### A table of densities of states near the Fermi level for crystals that contain tellurium

This table summarizes densities of states near the Fermi level of 9 crystals that contain tellurium, as computed at the revTPSS level with VASP. The structures used here come from relaxations with PBEsol. Mean atomic masses follow directly from the chemical formulae and were not computed.

```
crystal	structure	DOS within 0.2 eV of the Fermi level (states/eV per atom)	mean atomic mass (u)
HfTe2	CdI2 type	0.296	145
Cd4Te3Se	P4/mmm	0.312	114
Hg4SnTe4Se	R3m	0.366	151
InBiTeO	P4/nmm	0.392	117
Ga2In2Te3Se	Pmm2	0.400	104
Cr3PtTe3Se	P3m1	0.527	102
InSbTe2S	R3m	0.534	105
NiSbTe4	P2/m	0.577	115
CdNiTeSe	R3m	1.002	94
```

Crystals with a higher density of states near the Fermi level tend to have a lower mean atomic mass. Compared with Ga2In2Te3Se, NiSbTe4 has a higher density of states near the Fermi level (0.577 states/eV per atom versus 0.400 states/eV per atom) and yet a higher mean atomic mass (115 u versus 104 u). We find the lowest density of states near the Fermi level for HfTe2, 0.296 states/eV per atom, and the highest for CdNiTeSe, 1.002 states/eV per atom. Calculations of this kind do not show whether all of these crystals can be made, and some exist only on paper.